# Calculated minimum direct gaps for crystals that contain silicon

We start from a table of 7 crystals that contain silicon. The columns give the minimum direct gaps, which were obtained from LAK calculations run in VASP 6.6.1. The structures used here were relaxed beforehand with PBEsol. The mean atomic mass listed here follows from the formula and does not depend on the calculations.

```
crystal   structure  minimum direct gap (eV)  mean atomic mass (u)
SiC        wurtzite                     4.94                 20.05
Si4SnC5         R3m                     3.40                 29.11
Si7PbC8        P3m1                     1.13                 31.24
CrSi2        P6_422                     0.97                 36.06
Si7Sn           R3m                     0.95                 39.41
SiGe       wurtzite                     1.17                 50.36
Si3Pb3N8         R3                     0.83                 58.42
```

Comparing the columns, crystals with a higher mean atomic mass mostly have a smaller minimum direct gap. Compare SiGe and CrSi2. SiGe has the higher mean atomic mass, 50.36 u against 36.06 u. But its minimum direct gap, 1.17 eV, is larger than the 0.97 eV of CrSi2.